The table below gives lattice parameter c, minimum optical phonon frequency, density and isotopically pure lattice thermal conductivity at 300 K for 6 crystals with the wurtzite structure, all calculated with PET-OMat-S+D3(BJ) using UPET.

```
crystal  c (Å)  min. optical phonon at Γ (cm⁻¹)  density (g/cm³)  lattice thermal conductivity at 300 K, single isotopes (W/(m K))
CdS      6.755                             40.4              4.8                                                             13.57
GaAs     6.605                             49.3              5.2                                                             32.65
ZnO      5.266                             96.2              5.6                                                             52.40
GaP      6.333                             67.1              4.1                                                            119.05
BP       5.258                            209.7              3.0                                                            461.96
SiC      5.034                            258.9              3.2                                                            591.47
```

On the whole, density falls as isotopically pure lattice thermal conductivity at 300 K rises in this table, with some exceptions. ZnO does not fit the trend. Compared with CdS, its isotopically pure lattice thermal conductivity at 300 K is higher (52.40 W/(m K) against 13.57 W/(m K)), while its density is higher (5.6 g/cm³ against 4.8 g/cm³). Density ranges from 3.0 g/cm³ for BP up to 5.6 g/cm³ for ZnO.